For 14 crystals that contain silicon we have calculated the volume per atom and effective electron mass with PBEsol, and the runs were done in VASP 6.6.1. The results are tabulated below.

```
crystal	volume per atom (Å³)	electron mass (mₑ)
SiGeSnS6 (P2)	29.87	0.218
Zn2SiSnO6 (R-3)	10.26	0.249
Si5SnC6 (Cm)	11.20	0.299
Si4PbC5 (I-4)	11.54	0.342
CaLi2SiO4 (I-42m)	10.20	0.488
Zr2Hf2SiGe3O16 (P-4m2)	11.42	0.589
ZrSi3Ge2O12 (P1)	14.16	0.605
ZnCdSiTe4 (Aem2)	31.26	0.683
HfSi2C3 (P3m1)	12.06	0.849
HfSi6C7 (R3m)	11.05	1.023
Hf4Ti2SiGeO16 (P-4m2)	11.53	1.732
VSiO4 (I4_1md)	8.75	1.733
YScSi2O7 (C2/m)	12.14	1.944
Sc2HfSiO7 (Cm)	12.92	2.215
```

For volume per atom, the extremes are ZnCdSiTe4 at 31.26 Å³ and VSiO4 at 8.75 Å³, the former being the largest and the latter the smallest in the set. Sorting by volume per atom does not bring the effective electron mass into any recognisable order here.

Splitting the table, the 8 crystals that contain oxygen average 11.42 Å³ in volume per atom, and the rest average 17.83 Å³. With a volume per atom of 11.42 Å³, Zr2Hf2SiGe3O16 is very near Hf4Ti2SiGeO16 at 11.53 Å³. The effective electron mass is another matter: 0.589 mₑ against 1.732 mₑ. Not all of these crystals need exist outside calculations. Some are purely hypothetical, and these results say nothing about whether they can be made.